### Density and volume per atom across crystals that contain barium

This section reports the density and volume per atom of 9 crystals that contain barium. The values were computed at the r2SCAN level using the unnamed plane-wave code. The mean atomic mass is determined by the formula and does not depend on the calculations.

| crystal | structure | mean atomic mass (u) | density (g/cm³) | volume per atom (Å³) |
|---|---|---|---|---|
| BaSrHfPbO6 | F-43m | 70.66 | 7.925 | 14.806 |
| Ba3Hf2SnO9 | P4/mmm | 68.78 | 7.920 | 14.421 |
| Ba2TiRuO6 | Fm-3m | 51.96 | 6.756 | 12.771 |
| BaSrZrPdO6 | F-43m | 51.86 | 6.433 | 13.386 |
| BaCuO2 | P4/mmm | 58.22 | 6.416 | 15.067 |
| BaSrZr2O6 | Cmmm | 50.34 | 5.776 | 14.472 |
| BaSrTi2O6 | I4mm | 41.67 | 5.554 | 12.457 |
| BaZnSi | P6_3/mmc | 76.93 | 4.750 | 26.895 |
| Ba3Zr2S7 | I4/mmm | 68.24 | 4.205 | 26.947 |

The volume per atom ranges from 12.457 Å³ for BaSrTi2O6 to 26.947 Å³ for Ba3Zr2S7. A larger volume per atom usually goes together with a higher mean atomic mass in this table.

The tendency does not hold for BaCuO2 and Ba3Hf2SnO9. Of the two, BaCuO2 has the larger volume per atom, at 15.067 Å³ compared with 14.421 Å³. Its mean atomic mass, however, is lower: 58.22 u compared with 68.78 u. Ba3Hf2SnO9 and BaSrZr2O6 have nearly the same volume per atom, at 14.421 Å³ and 14.472 Å³. Their mean atomic masses, however, differ clearly: 68.78 u and 50.34 u. The mean volume per atom is 13.780 Å³ for the 4 crystals that contain strontium. It is 19.220 Å³ for all other crystals in the table.

Not all of these crystals are necessarily possible to make. Calculations of this kind cannot show this, and some crystals exist only on paper.